**Crystals of space group Pmm2 that contain nitrogen: minimum optical phonon frequency, density and lattice parameter a**

This table lists minimum optical phonon frequency, density and lattice parameter a for 9 crystals of space group Pmm2 that contain nitrogen, all calculated with PBEsol in the unnamed code.

```
crystal    min. optical phonon at Γ (cm⁻¹)  density (g/cm³)  a (Å)
HfTi2VN4                               195            8.215   2.94
VMoN2                                  236            7.945   2.72
GaIn3Sb3N                               28            6.035   4.22
HfTa2NbN4                              142           13.156   2.95
Ga4SbAs2N                               53            5.729   3.85
NbMoN2                                 203            8.776   2.84
AlGaPN                                 151            3.902   3.49
Al2In2P3N                               65            4.100   3.88
TaMoN2                                 176           12.324   2.85
```

The range of lattice parameter a runs from 2.72 Å for VMoN2 up to 4.22 Å for GaIn3Sb3N. Crystals with a higher minimum optical phonon frequency mostly have a smaller lattice parameter a.

One exception is HfTi2VN4 against TaMoN2: HfTi2VN4 has the higher minimum optical phonon frequency (195 cm⁻¹ versus 176 cm⁻¹), but its lattice parameter a is larger, 2.94 Å versus 2.85 Å. Lattice parameter a increases step by step as one element moves down its group: VMoN2 2.72 Å, NbMoN2 2.84 Å, TaMoN2 2.85 Å. Of the crystals listed, 3 contain gallium. Their lattice parameter a averages 3.85 Å, against 3.03 Å for the remaining ones.